**A computational survey of distance to the site's neighbours and substitution energy in point defects in crystals that contain germanium**

I calculated the distance to the site's neighbours and substitution energy of 18 point defects in crystals that contain germanium with MACE-MPA-0 in MACE 0.3.16 and list the results in the table below.

```
crystal     crystal structure                                                             defect  mean distance to neighbours (Å)  substitution energy (eV)
Ge3N4                  P6_3/m                                         Au-doped, cell of 42 atoms                           2.0388                     5.839
Si2GeSn3N8                 Pm                                         Sb-doped, cell of 28 atoms                           1.9872                     4.189
LaPd2Ge2               I4/mmm                                         Ba-doped, cell of 25 atoms                           3.4186                     1.229
Si3Ge3Sn2                  Cm                                         Bi-doped, cell of 32 atoms                           2.7299                     0.569
Si5Ge3                     Pm                                         Sb-doped, cell of 32 atoms                           2.6103                     0.462
Ge2PBr                      –                                  Si-doped, sheet, cell of 32 atoms                           2.4741                     0.399
Sc5Ge3               P6_3/mcm                                         Ti-doped, cell of 32 atoms                           2.8211                     0.338
Si3Ge3N8                   P3                                         Ga-doped, cell of 28 atoms                           1.9046                     0.250
Ge7Sn                    Pmm2                                         Sb-doped, cell of 32 atoms                           2.6614                     0.238
Si4Ge3C                   R3m  Sb-doped, +3% biaxial strain in the (111) plane, cell of 32 atoms                           2.2792                     0.131
Ge                       Ia-3                                         Al-doped, cell of 32 atoms                           2.5398                     0.127
GeSn5                      Cm                                         In-doped, cell of 24 atoms                           2.8064                     0.107
Nb3Ge                   Pm-3n                                         Zr-doped, cell of 32 atoms                           3.0336                     0.021
Ge3C                      R3m                                         In-doped, cell of 48 atoms                           2.3080                     0.008
Si7Ge                     R3m                                          P-doped, cell of 32 atoms                           2.3710                    -0.049
Al2GePbI2                   –                                  Sn-doped, sheet, cell of 24 atoms                           2.9827                    -0.060
Si4GeC3                  Amm2                                          P-doped, cell of 32 atoms                           2.1955                    -1.351
Si2GeO6                    C2                                         Al-doped, cell of 36 atoms                           1.7561                    -2.278
```

At the upper end of the distance to the site's neighbours values lies Ba-doped LaPd2Ge2 with 3.4186 Å. At the lower end lies Al-doped Si2GeO6 with 1.7561 Å. The distance to the site's neighbours does not follow the substitution energy in any clear way here.

The energies I report are for neutral defects, where the exchanged atoms come from or go to the pure elements.